**Computed band gaps of crystals that contain tin**

Here are 7 crystals that contain tin with their band gaps, calculated with PBE using CP2K. For the geometries, I used structures relaxed with PBEsol. Keep in mind that the mean atomic mass comes from the formula, not from the calculations.

| crystal | structure | mean atomic mass (u) | band gap (eV) |
|---|---|---|---|
| Si2SnCO8 | P3m1 | 26.24 | 2.7 |
| Si6Ge7Sn | C2 | 56.83 | 0.5 |
| Si2Ge3Sn | I-4m2 | 65.46 | 0.3 |
| TaSn2BiO6 | Fm-3m | 72.33 | 0.2 |
| CuAg3Pd2Sn2 | Amm2 | 104.68 | 0.0 |
| Si2SnPbC2 | Imm2 | 67.68 | 0.0 |
| Zn3Ag3GeSn | Pm | 88.89 | 0.0 |

There is a tendency for a higher mean atomic mass to come with a smaller band gap. Against this, TaSn2BiO6 has a higher mean atomic mass than Si2SnPbC2 (72.33 u against 67.68 u), while its band gap is larger: 0.2 eV against 0.0 eV.